For this exercise we computed the band gaps of 9 crystals of space group C2 that contain oxygen with PBE, using GPAW 26.7.0, and collected the results in the following table. The structures entering these calculations come from an earlier relaxation with r2SCAN. The mean atomic mass is included for comparison. It follows from the formula rather than from any calculation.

```json
[
  {"crystal": "SiGeO4", "band gap (eV)": 4.4, "mean atomic mass (u)": 27.45},
  {"crystal": "TiSn2O6", "band gap (eV)": 2.9, "mean atomic mass (u)": 42.36},
  {"crystal": "SiSn3O8", "band gap (eV)": 1.5, "mean atomic mass (u)": 42.68},
  {"crystal": "LaLuSi2O7", "band gap (eV)": 4.8, "mean atomic mass (u)": 43.82},
  {"crystal": "CdGe2SnO7", "band gap (eV)": 2.0, "mean atomic mass (u)": 44.40},
  {"crystal": "Ta2AsPO10", "band gap (eV)": 3.5, "mean atomic mass (u)": 44.84},
  {"crystal": "ZrSnO4", "band gap (eV)": 2.7, "mean atomic mass (u)": 45.66},
  {"crystal": "V2Pb3O8", "band gap (eV)": 2.8, "mean atomic mass (u)": 65.50},
  {"crystal": "Pb3As2O8", "band gap (eV)": 3.4, "mean atomic mass (u)": 69.19}
]
```

Knowing the band gap of a crystal here tells you little about its mean atomic mass, since the two show no clear connection. If we split the table into the 4 crystals that contain tin and the remaining ones, the mean band gap is 2.3 eV for the first group and 3.8 eV for the second.